The table below lists the density and volume per atom of 17 crystals that contain oxygen, as calculated with PET-MAD-S 1.6 in UPET 0.3.1. The mean atomic mass in the table is not a calculated result but follows from the chemical formula.

```
crystal	density (g/cm³)	mean atomic mass (u)	volume per atom (Å³)
Tl2CuPb2O6 (I4/mmm)	10.0	89.34	14.83
NbAlPb2O6 (Pmm2)	8.5	63.03	12.28
Sr2Ta2O7 (Fd-3m)	7.1	59.01	13.72
BaAgO2 (P4/mmm)	6.9	69.30	16.78
Ba2Zr3PbO9 (P4/mmm)	6.8	59.97	14.68
In4Te3O3 (Cm)	6.4	89.01	23.15
WSi2SnO8 (I-4m2)	6.4	40.56	10.57
LaTiNO2 (I2_12_12_1)	6.3	46.56	12.27
ReWMoO9 (P3m1)	6.3	50.83	13.46
Sr2RuO4 (I4/mmm)	6.0	48.62	13.57
CaHfMoO6 (F-43m)	5.6	45.61	13.65
WGeO5 (I4mm)	5.0	48.07	15.97
Ti2O3 (R-3c)	4.6	28.75	10.32
CaSeO4 (I4_1/a)	4.1	30.51	12.36
HfGeO4 (P6_3mc)	3.5	52.52	25.09
LiAlO2 (P4_12_12)	2.6	16.48	10.39
Na4B2O5 (C2/c)	2.6	17.60	11.14
```

The volumes per atom roughly follow the mean atomic masses, with the larger volumes per atom found mostly among the crystals of higher mean atomic mass. A counterexample is NbAlPb2O6, whose mean atomic mass (63.03 u) is higher than that of WGeO5 (48.07 u) but whose volume per atom (12.28 Å³) is smaller than the value for WGeO5 (15.97 Å³).

Of the crystals listed, HfGeO4 has the largest volume per atom, 25.09 Å³, and Ti2O3 has the smallest volume per atom, 10.32 Å³. Tl2CuPb2O6 and In4Te3O3 have nearly the same mean atomic mass (89.34 u and 89.01 u) but clearly different volumes per atom (14.83 Å³ and 23.15 Å³).